Calculated distance to the site's neighbours and change in volume per atom for 11 point defects in crystals that contain oxygen follow. Method: SevenNet-l3i5+D3(BJ), program: SevenNet.

| crystal | crystal structure | defect | mean distance to neighbours (Å) | change in volume (%) |
|---|---|---|---|---|
| Mg6CdO7 | R-3m | 4.76% Cl | 2.35 | 3.8 |
| Al3GaO6 | R3 | W-doped, cell of 40 atoms | 2.11 | 3.1 |
| ScAlO3 | R3c | Sn-doped, cell of 40 atoms | 2.06 | 3.0 |
| LuVO4 | I4_1/amd | 4.17% P | 2.03 | 2.5 |
| Li2TaNbO6 | R3 | Zn-doped, cell of 40 atoms | 2.18 | 1.2 |
| BaCrO2 | P4/mmm | In-doped, cell of 32 atoms | 2.26 | 1.1 |
| CdO | P4_2/mnm | F-doped, cell of 32 atoms | 2.41 | 1.0 |
| PbGeO3 | cubic perovskite | 25% Ga | 2.66 | 0.6 |
| CrInO3 | R3c | Co-doped, cell of 40 atoms | 2.07 | 0.1 |
| ZrHfO4 | P-4m2 | 6.25% N, −1% biaxial strain in the (001) plane | 2.10 | −0.5 |
| CrO3 | Ama2 | Mo-doped, cell of 32 atoms | 1.81 | −2.0 |

No clear link between change in volume per atom and distance to the site's neighbours appears in these data. The 3 crystals that contain chromium have a mean change in volume per atom of −0.3 %. The others average 1.8 %.